The numbers below are calculated, not measured: formation energy, density and minimum direct gap for 11 crystals of four elements, obtained with PBEsol in SIESTA. These numbers do not show which of the crystals can be made. Some of them have so far only been described on paper.

| crystal | structure | formation energy (eV/atom) | density (g/cm³) | minimum direct gap (eV) |
|---|---|---|---|---|
| ZrHfSi2O8 | I-4m2 | -3.34 | 5.811 | 5.04 |
| K3TaNb2O9 | Cm | -2.84 | 5.466 | 2.14 |
| Ba2ZnWO6 | Fm-3m | -2.70 | 7.736 | 3.06 |
| ZrCdB2O6 | R-3 | -2.67 | 4.911 | 4.30 |
| Rb2CdPbCl6 | P4/mmm | -1.69 | 3.739 | 2.26 |
| Na6SbAsO8 | P23 | -1.59 | 3.259 | 2.49 |
| Rb2AgSbBr6 | Fm-3m | -1.28 | 4.306 | 1.87 |
| Y2GaInN4 | P-42m | -1.00 | 5.527 | 0.43 |
| Rb2IBrO6 | Cm | -1.00 | 4.602 | 1.90 |
| Mg2Hg3SeS4 | R3m | -0.73 | 5.637 | 0.48 |
| Zn2CdSe2S | Imm2 | -0.64 | 5.102 | 1.27 |

There is a general tendency for the formation energy to be lower when the minimum direct gap is larger, but it is a tendency, not a strict rule. ZrCdB2O6 and K3TaNb2O9 go against the trend. The minimum direct gap is larger for ZrCdB2O6 (4.30 eV versus 2.14 eV), but the formation energy of ZrCdB2O6 (-2.67 eV/atom) is higher than that of K3TaNb2O9 (-2.84 eV/atom).

In this set, ZrHfSi2O8 has the largest minimum direct gap, 5.04 eV, and Y2GaInN4 the smallest, 0.43 eV. Among the 6 crystals that contain oxygen, the mean minimum direct gap is 3.16 eV. The remaining crystals give 1.26 eV.